**Results for crystals that contain selenium: Debye temperature and mean nearest-neighbour distance**

Here we summarize PBE calculations in VASP of the Debye temperature and mean nearest-neighbour distance for 8 crystals that contain selenium. Note that the mean atomic mass comes from the formula alone, not from the calculations.

```
crystal    structure  mean atomic mass (u)  elastic Debye temperature (K)  mean nearest-neighbour distance (Å)
La2Se2S        P-6m2                  93.6                            158                                2.923
MgSnSe2       P4/mmm                  75.2                            277                                2.913
Pd2TeSe        P-6m2                 104.9                            144                                2.741
MgPbSeS         Pmm2                  85.6                            218                                2.671
MgCdSe2          R3m                  73.7                            208                                2.625
Mg4TeSeS2       P3m1                  46.0                            263                                2.535
ZnCdSeS         P3m1                  72.2                            233                                2.487
AlAgSeS           Cc                  61.5                            248                                2.385
```

In this table, MgSnSe2 has the highest Debye temperature, at 277 K, and Pd2TeSe the lowest, at 144 K. On the whole, a higher Debye temperature goes with a lower mean atomic mass, but not in every case. One exception is MgSnSe2, with a Debye temperature of 277 K and a mean atomic mass of 75.2 u, compared with ZnCdSeS, with a Debye temperature of 233 K and a mean atomic mass of 72.2 u. Its Debye temperature is higher, but its mean atomic mass is higher. Taking only the 4 crystals that contain magnesium, the mean Debye temperature is 242 K. The remaining crystals average 196 K.